# Computed density of states near the Fermi level and maximum atomic spin moment of films that contain cobalt

This table covers 14 films that contain cobalt. Its columns show the density of states near the Fermi level and maximum atomic spin moment. Each value is the result of a calculation with r2SCAN+rVV10, done in the unnamed code. These calculations start from structures that were already relaxed with PBE.

```json
[
  {"crystal": "GaCoAgO3(100)", "crystal structure": "Pmn2_1", "film": "8.0 Å", "DOS within 0.2 eV of the Fermi level (states/eV per atom)": 0.131, "max. spin moment of an atom (μB)": 2.62},
  {"crystal": "ScTaCo2(110)", "crystal structure": "P4/mmm", "film": "13.1 Å", "DOS within 0.2 eV of the Fermi level (states/eV per atom)": 0.538, "max. spin moment of an atom (μB)": 1.38},
  {"crystal": "CoRh(11-20)", "crystal structure": "WC type", "film": "8.0 Å", "DOS within 0.2 eV of the Fermi level (states/eV per atom)": 0.862, "max. spin moment of an atom (μB)": 2.27},
  {"crystal": "Al2CoRh(110)", "crystal structure": "P4/mmm", "film": "6.2 Å", "DOS within 0.2 eV of the Fermi level (states/eV per atom)": 0.355, "max. spin moment of an atom (μB)": 1.08},
  {"crystal": "Co3Ge2(11-20)", "crystal structure": "P-6m2", "film": "7.9 Å", "DOS within 0.2 eV of the Fermi level (states/eV per atom)": 0.723, "max. spin moment of an atom (μB)": 1.71},
  {"crystal": "Fe3CoNiPd(010)", "crystal structure": "Amm2", "film": "5.6 Å", "DOS within 0.2 eV of the Fermi level (states/eV per atom)": 0.818, "max. spin moment of an atom (μB)": 3.29},
  {"crystal": "HfCo2Ni2As2(001)", "crystal structure": "–", "film": "8 Å, Co at the surface", "DOS within 0.2 eV of the Fermi level (states/eV per atom)": 0.830, "max. spin moment of an atom (μB)": 1.73},
  {"crystal": "FeCoNi(11-20)", "crystal structure": "P3m1", "film": "6.3 Å", "DOS within 0.2 eV of the Fermi level (states/eV per atom)": 0.856, "max. spin moment of an atom (μB)": 3.18},
  {"crystal": "Fe3Co2Ni(11-20)", "crystal structure": "P-3m1", "film": "6.0 Å", "DOS within 0.2 eV of the Fermi level (states/eV per atom)": 0.502, "max. spin moment of an atom (μB)": 3.21},
  {"crystal": "LuMnCoSi2(100)", "crystal structure": "I-4m2", "film": "7.7 Å", "DOS within 0.2 eV of the Fermi level (states/eV per atom)": 0.528, "max. spin moment of an atom (μB)": 3.43},
  {"crystal": "MnCo2Ni(110)", "crystal structure": "Pmm2", "film": "8.2 Å", "DOS within 0.2 eV of the Fermi level (states/eV per atom)": 0.794, "max. spin moment of an atom (μB)": 3.81},
  {"crystal": "Fe2CoNi(010)", "crystal structure": "Cm", "film": "7.5 Å", "DOS within 0.2 eV of the Fermi level (states/eV per atom)": 0.704, "max. spin moment of an atom (μB)": 3.15},
  {"crystal": "TaCo2(10-10)", "crystal structure": "P6_3/mmc", "film": "8.3 Å", "DOS within 0.2 eV of the Fermi level (states/eV per atom)": 1.223, "max. spin moment of an atom (μB)": 1.75},
  {"crystal": "Co2PdPt(110)", "crystal structure": "Pmmm", "film": "6.5 Å", "DOS within 0.2 eV of the Fermi level (states/eV per atom)": 0.898, "max. spin moment of an atom (μB)": 2.23}
]
```

At the top for maximum atomic spin moment stands MnCo2Ni(110), with 3.81 μB. At the bottom stands Al2CoRh(110), with 1.08 μB. The density of states near the Fermi level and the maximum atomic spin moment show no clear link in this table. Similar density of states near the Fermi level does not mean similar maximum atomic spin moment. ScTaCo2(110) and LuMnCoSi2(100) show this, with a density of states near the Fermi level of 0.538 states/eV per atom and 0.528 states/eV per atom but a maximum atomic spin moment of 1.38 μB and 3.43 μB. On average, the maximum atomic spin moment is 3.21 μB for the 4 crystals that contain iron, and 2.20 μB for the others.